# Effective hole mass and effective electron mass of crystals that contain bromine

For 16 crystals that contain bromine, the effective hole mass and effective electron mass given here were computed with LDA, using GPAW 26.7.0. Mean atomic masses are listed for reference. They follow from the formulas rather than from the calculations. These results say nothing about whether each crystal can be made, and some of the structures exist only on paper.

| crystal | structure | hole mass (mₑ) | mean atomic mass (u) | electron mass (mₑ) |
|---|---|---|---|---|
| BaBrF | P4/nmm | 1.056 | 78.7 | 0.483 |
| Ga2AsBr | Pmn2_1 | 1.043 | 73.6 | 0.461 |
| CsPb2Br5 | I4/mcm | 1.165 | 118.4 | 0.438 |
| K2BrCl | R-3m | 1.387 | 48.4 | 0.378 |
| K4I2BrCl | P2_1/m | 0.977 | 65.7 | 0.340 |
| MgSn2Br6 | P-31m | 0.458 | 82.3 | 0.337 |
| MgSn2I3Br3 | P31m | 0.465 | 98.0 | 0.300 |
| MgSn2I3Br3 | P-31m | 0.540 | 98.0 | 0.293 |
| Cs2AgBiBr6 | Fm-3m | 0.308 | 106.2 | 0.272 |
| RbPbI2Br | Pmmm | 0.337 | 125.3 | 0.231 |
| CsPbBr2F | P4/mmm | 0.153 | 103.8 | 0.198 |
| Ca4SiI3Br | P-43m | 0.526 | 72.1 | 0.196 |
| CsPbBr3 | cubic perovskite | 0.101 | 116.0 | 0.162 |
| Ca4SiIBr3 | P-43m | 0.404 | 61.7 | 0.152 |
| TlBr | CsCl type | 0.252 | 142.1 | 0.152 |
| Cs2Ge2Br3Cl3 | Cm | 0.034 | 75.7 | 0.083 |

The effective electron mass ranges from 0.083 mₑ for Cs2Ge2Br3Cl3 to 0.483 mₑ for BaBrF. The effective hole mass and the effective electron mass move largely in step, and a larger effective electron mass is found mostly among the crystals whose effective hole mass is larger. Not every pair follows it, however. For Ca4SiIBr3 the effective hole mass is 0.404 mₑ and for CsPbBr2F it is 0.153 mₑ, so Ca4SiIBr3 has the larger effective hole mass, but its effective electron mass of 0.152 mₑ is smaller than the 0.198 mₑ found for CsPbBr2F.